## Calculated Poisson's ratio and shear modulus for crystals that contain cobalt

The table lists the Poisson's ratio and shear modulus of 12 crystals that contain cobalt, calculated with MACE-MPA-0 in MACE 0.3.16. The mean atomic mass followed from the formula and was not part of the calculated results.

\begin{tabular}{lrrrr}
\hline
crystal & structure & mean atomic mass (u) & Poisson's ratio & shear modulus (GPa) \\
\hline
CoNiIrSi6 & I4mm & 53.2 & 0.373 & 48.65 \\
CoMo7 & Cmmm & 91.3 & 0.351 & 91.06 \\
Co5PdSi5Ge & Pmm2 & 51.2 & 0.328 & 59.49 \\
Co2Pt5RuSi8 & Cm & 88.7 & 0.320 & 77.94 \\
CoPd2PtSi4 & Pm & 72.4 & 0.319 & 69.72 \\
AlCo2Rh & Pmmm & 61.9 & 0.312 & 77.02 \\
MnFeCo3Pd3 & P2/m & 75.9 & 0.306 & 73.36 \\
CoPt & R-3m & 127.0 & 0.304 & 106.78 \\
HfCoNiSi2 & C2/m & 70.5 & 0.285 & 85.74 \\
HfCoNiSi2 & Cccm & 70.5 & 0.284 & 86.79 \\
Co3Ni & P4/mmm & 58.9 & 0.281 & 108.98 \\
Co3Pd & C2/m & 70.8 & 0.281 & 93.05 \\
\hline
\end{tabular}

A higher Poisson's ratio generally went together with a lower shear modulus. One exception was CoMo7: its Poisson's ratio was higher than that of MnFeCo3Pd3 (0.351 against 0.306), yet its shear modulus was higher (91.06 GPa against 73.36 GPa). Averaged over the 6 crystals that contain silicon, the shear modulus was 71.39 GPa. For the remaining crystals the mean was 91.71 GPa.